### Net spin moments per atom of crystals that contain selenium

Calculations with PBE, performed in VASP 6.6.1, provide the net spin moments per atom of the 11 crystals that contain selenium tabulated below. The underlying structures are those obtained from an earlier relaxation with PBEsol. The column for mean atomic mass requires no calculation, since it is determined by the chemical formula.

```
crystal     structure  mean atomic mass (u)  net moment per atom (μB)
MgMnSeS           R3m                 47.57                      1.25
MnCdSe2          P3m1                 81.32                      1.25
MnGaSe2Br        P2/m                 72.50                      0.96
Cr4InAgSe8      F-43m                 75.89                      0.86
MnPtTeSe         Pmma                114.15                      0.82
MnSe2            Pa-3                 70.96                      0.34
MnTeSe         P2_1/c                 87.17                      0.32
VSnSe4             Pc                 80.92                      0.17
GaMo4Se8        F-43m                 83.48                      0.07
TaVSe5           I4mm                 89.54                      0.06
VSe              Cmcm                 64.96                      0.00
```

The 3 crystals that contain vanadium have a mean net spin moment per atom of 0.08 μB, compared with 0.73 μB for the remaining ones. For the crystals considered here, the net spin moment per atom and the mean atomic mass vary largely independently of each other.